**Calculated Grüneisen parameter and lattice parameter b of crystals of space group Pmma**

In this example, 6 crystals of space group Pmma are compared. Their Grüneisen parameter and lattice parameter b were calculated with PBEsol, using VASP.

```
crystal  Grüneisen parameter at 300 K   b (Å)
TaPt                             2.34  2.7757
PtW                              2.26  2.7338
MgCd                             1.96  3.2053
CdAu                             3.31  3.0641
VPt                              2.21  2.6683
NbPt                             2.27  2.7684
```

For CdAu, the Grüneisen parameter is largest in the table, at 3.31. For MgCd, it is smallest, at 1.96. In this table, Grüneisen parameter and lattice parameter b are not related in any clear way. A single element is replaced by the next one down its group in the series VPt 2.21, NbPt 2.27, TaPt 2.34. At each step, the Grüneisen parameter rises.